## Calculated Poisson's ratio, minimum optical phonon frequency and Young's modulus of crystals that contain mercury

For 10 crystals that contain mercury, the Poisson's ratio, minimum optical phonon frequency and Young's modulus were calculated with SevenNet 0.13.0 at the SevenNet-l3i5+D3(BJ) level. The results are given in the table. The mean atomic mass is not a result of the calculations but follows directly from the chemical formula.

| crystal | structure | Poisson's ratio | min. optical phonon at Γ (cm⁻¹) | mean atomic mass (u) | Young's modulus (GPa) |
|---|---|---|---|---|---|
| HgS | P6_3mc | 0.4045 | 15 | 116.3 | 31.6 |
| Cd3HgTe2Se2 | P3m1 | 0.3886 | 16 | 118.9 | 27.9 |
| MgCd2HgS4 | Cm | 0.3875 | 27 | 72.2 | 37.5 |
| Mg2CdHg2S5 | I-4m2 | 0.3857 | 23 | 72.2 | 38.1 |
| Zn3CdHg2Se6 | Cm | 0.3844 | 16 | 98.6 | 37.6 |
| MgHgS2 | P3m1 | 0.3751 | 48 | 72.3 | 40.7 |
| MgHgTeSe | R3m | 0.3719 | 27 | 107.9 | 32.0 |
| ZnHgTeSe | R3m | 0.3698 | 25 | 118.1 | 37.6 |
| Zn3HgTe4 | P3m1 | 0.3550 | 20 | 113.4 | 40.0 |
| Mg4HgO5 | Immm | 0.3117 | −80 | 37.8 | 176.8 |

Among the crystals listed, the Poisson's ratio is highest for HgS, at 0.4045, and lowest for Mg4HgO5, at 0.3117. A tendency is observed for the Poisson's ratio to be lower where the Young's modulus is higher. Not every pair fits. For Mg2CdHg2S5 the Young's modulus is 38.1 GPa and the Poisson's ratio is 0.3857. For MgHgTeSe they are 32.0 GPa and 0.3719. The Poisson's ratio of Mg2CdHg2S5 is higher, although its Young's modulus is higher. The mean Poisson's ratio is 0.3882 for the 4 crystals that contain sulfur and 0.3636 for those that do not. By convention, imaginary frequencies are listed in the table with a negative sign, and a structure for which they appear is not stable in this form.